Crystals of three elements: mean nearest-neighbour distance, formation energy and density of states near the Fermi level

For 17 crystals of three elements, the mean nearest-neighbour distance, formation energy and density of states near the Fermi level were calculated at the r2SCAN level using the unnamed plane-wave code. The results are collected in the following table. Note on the columns: the mean atomic mass is obtained from the formula, not from the calculations.

| crystal | structure | mean nearest-neighbour distance (Å) | formation energy (eV/atom) | mean atomic mass (u) | DOS within 0.2 eV of the Fermi level (states/eV per atom) |
|---|---|---|---|---|---|
| CdPbSe2 | P4/mmm | 2.973 | −0.61 | 119.4 | 0.13 |
| AgAuSn | I4/mmm | 2.788 | −0.07 | 141.2 | 0.34 |
| SrAlSi | P-6m2 | 2.779 | −0.47 | 47.6 | 0.39 |
| NiAuSn8 | C222 | 2.727 | 0.01 | 120.5 | 0.37 |
| MgIn2As2 | R-3m | 2.725 | −0.41 | 80.8 | 0.07 |
| TaNbMo2 | Cmm2 | 2.714 | −0.07 | 116.4 | 0.66 |
| SrAl2Ga2 | P-3m1 | 2.712 | −0.24 | 56.2 | 0.46 |
| Ni3Ag3Sn2 | P-4m2 | 2.677 | 0.06 | 92.1 | 0.49 |
| Ta2Al3Pt | R-3m | 2.645 | −0.68 | 106.3 | 0.40 |
| Ta2AsP | P-6m2 | 2.553 | −0.83 | 116.9 | 0.15 |
| CoIrSi4 | P4/mmm | 2.330 | −0.46 | 60.6 | 0.28 |
| TaNbC2 | P4/mmm | 2.236 | −0.72 | 74.5 | 0.32 |
| TaNb2N3 | Immm | 2.171 | −1.08 | 68.1 | 0.44 |
| Ti5C2N3 | P-6m2 | 2.157 | −1.07 | 30.5 | 0.71 |
| Ti2Nb3N5 | R-3m | 2.151 | −1.46 | 44.4 | 0.43 |
| Ta3VN2 | P3m1 | 2.123 | −0.91 | 103.6 | 0.49 |
| NbWO5 | I4mm | 1.868 | −2.36 | 51.0 | 0.27 |

Crystals with a higher formation energy tend to have a larger mean nearest-neighbour distance as well. Compare Ni3Ag3Sn2 and CdPbSe2: the formation energy is 0.06 eV/atom for Ni3Ag3Sn2 and −0.61 eV/atom for CdPbSe2, so Ni3Ag3Sn2 has the higher formation energy. Its mean nearest-neighbour distance, however, is smaller: 2.677 Å against 2.973 Å.